### Computed Young's modulus and lattice parameter a for a set of crystals of space group P-4m2 that contain arsenic

The Young's modulus and lattice parameter a given here for 6 crystals of space group P-4m2 that contain arsenic were obtained by calculation, with PBE+D3(BJ) as the method and CP2K as the code.

| crystal | Young's modulus (GPa) | a (Å) |
|---|---|---|
| CdSnAs2 | 54.79 | 4.30 |
| AlInAs2 | 83.26 | 4.16 |
| InBAs2 | 105.73 | 3.75 |
| Al4As3P | 108.95 | 3.97 |
| AlBAs2 | 155.53 | 3.65 |
| B2SbAs | 241.20 | 3.53 |

Comparing the columns shows that a lower Young's modulus mostly accompanies a larger lattice parameter a, even if the pattern has exceptions. A counterexample appears with Al4As3P and InBAs2: with 3.97 Å against 3.75 Å, Al4As3P has the larger lattice parameter a, and still its Young's modulus is higher, at 108.95 GPa compared with 105.73 GPa. Averaged over the 3 crystals that contain boron, the lattice parameter a is 3.64 Å. For the rest of the table the mean is 4.14 Å. Among all entries, CdSnAs2 shows the largest lattice parameter a and B2SbAs the smallest lattice parameter a, with values of 4.30 Å and 3.53 Å respectively.